# The elastic constant C11, mean nearest-neighbour distance and elastic constant C13 of crystals of three elements

The table below gives the elastic constant C11, mean nearest-neighbour distance and elastic constant C13 of 16 crystals of three elements. All values come from MACE-MPA-0+D3(BJ) calculations carried out in MACE.

```
crystal             C11 (GPa)  mean nearest-neighbour distance (Å)  C13 (GPa)
MoSnS4 (P-6m2)          169.3                                 2.51       7.99
RbZnCl3 (P6_3/mmc)       36.5                                 2.67       8.27
ZnSnSe2 (R3m)            66.6                                 2.55      10.37
WMoTe4 (P-6m2)          141.5                                 2.72      13.43
InGeTe3 (R-3)            64.1                                 2.65      14.79
WSeS (P-3m1)            218.2                                 2.45      14.91
Ta2W2O11 (R-3m)         132.8                                 1.84      25.60
ZnSe3C (R-3c)            80.2                                 2.02      34.01
ZnHgSe2 (P6_3mc)         71.7                                 2.51      38.14
BaTiO3 (R3m)            259.2                                 2.06      39.82
CuInS2 (R-3m)            78.6                                 2.24      45.78
GaAlN2 (P3m1)           335.8                                 1.91      78.49
YSc2N3 (P-3m1)          382.9                                 2.29      89.20
ScGa3O6 (R3)            330.1                                 1.95     117.33
ScGaO3 (R-3)            315.1                                 1.98     119.58
YGaO3 (R32)             270.2                                 2.08     120.29
```

As a rule, though not without exception, the crystals with the higher elastic constant C13 show the smaller mean nearest-neighbour distance. One exception concerns YSc2N3 and Ta2W2O11: YSc2N3 has the higher elastic constant C13, 89.20 GPa compared with 25.60 GPa, but its mean nearest-neighbour distance, 2.29 Å, is larger than the 1.84 Å of Ta2W2O11. Likewise, YGaO3 reaches a higher elastic constant C13 than GaAlN2 (120.29 GPa versus 78.49 GPa) and still has a larger mean nearest-neighbour distance, with 2.08 Å against 1.91 Å. The mean nearest-neighbour distance spans a range from 1.84 Å for Ta2W2O11 to 2.72 Å for WMoTe4.